Values of minimum direct gaps for 10 crystals that contain tellurium are given below. They were calculated with FLEUR at the WC level. All structures had first been relaxed using r2SCAN. Mean atomic masses are given from the formula and are not calculation results.

```
crystal	structure	minimum direct gap (eV)	mean atomic mass (u)
Na3TeF	Pm-3m	2.505	43.11
K3TeF	Pm-3m	2.408	52.78
Mg2TeSe	I-42d	2.202	63.80
Cs3TeF	Pm-3m	2.089	109.07
Rb3TeF	Pm-3m	2.080	80.60
LiTaCu2Te4	P-42m	1.405	103.17
ZnAlSbTe	R3m	1.031	85.43
GePb3Te4	P4/mmm	0.547	150.58
AlAuTe2	I-42d	0.196	119.79
Sc2GeTe4	I-4m2	0.196	96.13
```

Where the minimum direct gap is larger, the mean atomic mass is mostly lower. Compare Cs3TeF with ZnAlSbTe. The minimum direct gap is 2.089 eV for Cs3TeF and 1.031 eV for ZnAlSbTe. The mean atomic mass is 109.07 u for Cs3TeF and 85.43 u for ZnAlSbTe, so Cs3TeF has the higher mean atomic mass despite its larger minimum direct gap.